This table holds calculated values of the density of states near the Fermi level, degree of spin polarisation near the Fermi level and net spin moment per atom for 11 crystals of three elements. The calculations were done in SIESTA at the vdW-DF-cx level. We take the crystal structures as relaxed earlier with PBEsol. We should keep in mind that the mean atomic mass comes from the formula alone, not from the calculations.

```
crystal,DOS within 0.2 eV of the Fermi level (states/eV per atom),degree of spin polarisation (%),net moment per atom (μB),mean atomic mass (u)
GaFe2Au (P4/mmm),0.75,53.1,1.212,94.6
FeCo2Pt (P4/mmm),1.05,43.1,1.575,92.2
Co3Cu3Sn2 (R-3m),1.08,61.2,0.394,75.6
VCrSe2 (P-3m1),0.92,51.4,1.310,65.2
CrMo2N (P6_3/mmc),1.08,13.2,0.237,64.5
ZnCo2Ge (Heusler),0.66,11.8,0.027,64.0
Nb4CrN5 (I4/mmm),0.45,7.6,0.268,49.4
FeNiB (Ima2),0.79,35.1,0.698,41.8
Sr2CrO4 (I4/mmm),0.37,89.7,0.277,41.6
SrTi3O6 (P4/mmm),0.42,72.6,0.187,32.7
CaTi3O6 (P4/mmm),0.38,72.8,0.189,28.0
```

Among these crystals, FeCo2Pt has the largest net spin moment per atom, at 1.575 μB, and ZnCo2Ge the smallest net spin moment per atom, at 0.027 μB. Crystals with a higher mean atomic mass mostly have a larger net spin moment per atom as well, although this is a tendency rather than a strict rule. An exception appears with CrMo2N and FeNiB. The net spin moment per atom of CrMo2N is smaller (0.237 μB, against 0.698 μB for FeNiB), even though CrMo2N has the higher mean atomic mass (64.5 u, against 41.8 u). ZnCo2Ge and Sr2CrO4 form a further exception. The mean atomic mass of ZnCo2Ge is higher (64.0 u against 41.6 u for Sr2CrO4), while the net spin moment per atom of ZnCo2Ge is smaller, with 0.027 μB against 0.277 μB. Averaged over the 3 crystals that contain iron, the net spin moment per atom is 1.162 μB, compared with 0.361 μB for the remaining crystals.